Calculations with rSCAN, run in GPAW, provide the density and volume per atom of the 15 crystals that contain indium in the table below. Unlike the other columns, the mean atomic mass comes from the formula alone, not from the calculations.

```
crystal       structure  density (g/cm³)  volume per atom (Å³)  mean atomic mass (u)
ZnGaInTe4           I-4             5.60                  32.2                108.62
GaIn2Sb2As         P3m1             5.55                  30.8                102.97
AlGa2InP4            Pm             3.87                  21.7                 50.64
InN            wurtzite             6.91                  15.5                 64.41
GaIn2AsP2          P3m1             4.88                  24.8                 72.71
TiIn             P4/mmm             7.18                  18.8                 81.34
InSb        zinc blende             5.62                  35.0                118.29
AlInAsP            Pmm2             4.27                  24.1                 61.92
InCuSe2           P-4m2             5.69                  24.5                 84.08
Ga3InSb4          P-43m             5.55                  30.3                101.38
GaIn2As3          I-4m2             5.48                  26.5                 87.35
InCoNi             P3m1             8.80                  14.6                 77.48
GaInAs2             R3m             5.42                  25.6                 83.60
InTlTe2          I4/mcm             7.01                  34.0                143.60
In2CS              P3m1             5.47                  20.8                 68.43
```

In most cases, a crystal with a larger volume per atom also shows a higher mean atomic mass. Compare AlGa2InP4 with InCoNi: the volume per atom is 21.7 Å³ for AlGa2InP4 and 14.6 Å³ for InCoNi, while the mean atomic mass is 50.64 u and 77.48 u. So the crystal with the larger volume per atom here has the lower mean atomic mass. Of all entries, InSb has the largest volume per atom, at 35.0 Å³, and InCoNi the smallest volume per atom, at 14.6 Å³.